## Computed volume per atom, shear modulus, Poisson's ratio and isotopically pure lattice thermal conductivity at 300 K for crystals that contain germanium

The table below gives the volume per atom, shear modulus, Poisson's ratio and isotopically pure lattice thermal conductivity at 300 K for 6 crystals that contain germanium, all of them calculated with PET-MAD-S 1.6 in UPET.

<table>
<tr><th>crystal</th><th>structure</th><th>volume per atom (Å³)</th><th>shear modulus (GPa)</th><th>Poisson's ratio</th><th>lattice thermal conductivity at 300 K, single isotopes (W/(m K))</th></tr>
<tr><td>Cu2GeTe3</td><td>Imm2</td><td>26.878</td><td>23</td><td>0.31</td><td>9</td></tr>
<tr><td>GeTe</td><td>R3m</td><td>27.849</td><td>24</td><td>0.19</td><td>4</td></tr>
<tr><td>CuGeAsSe</td><td>R3m</td><td>21.884</td><td>31</td><td>0.30</td><td>12</td></tr>
<tr><td>Si3Ge4Pb</td><td>R3m</td><td>23.757</td><td>36</td><td>0.27</td><td>17</td></tr>
<tr><td>SiGe</td><td>P-6m2</td><td>21.386</td><td>49</td><td>0.24</td><td>97</td></tr>
<tr><td>Ge3Sn3N8</td><td>R-3m</td><td>11.525</td><td>119</td><td>0.25</td><td>31</td></tr>
</table>

I observe a general tendency for the shear modulus to be lower in crystals whose volume per atom is larger, with some exceptions. An exception is GeTe: its volume per atom of 27.849 Å³ is larger than that of Cu2GeTe3 (26.878 Å³), but its shear modulus is higher, 24 GPa compared with 23 GPa. I find the highest shear modulus for Ge3Sn3N8 (119 GPa) and the lowest shear modulus for Cu2GeTe3 (23 GPa).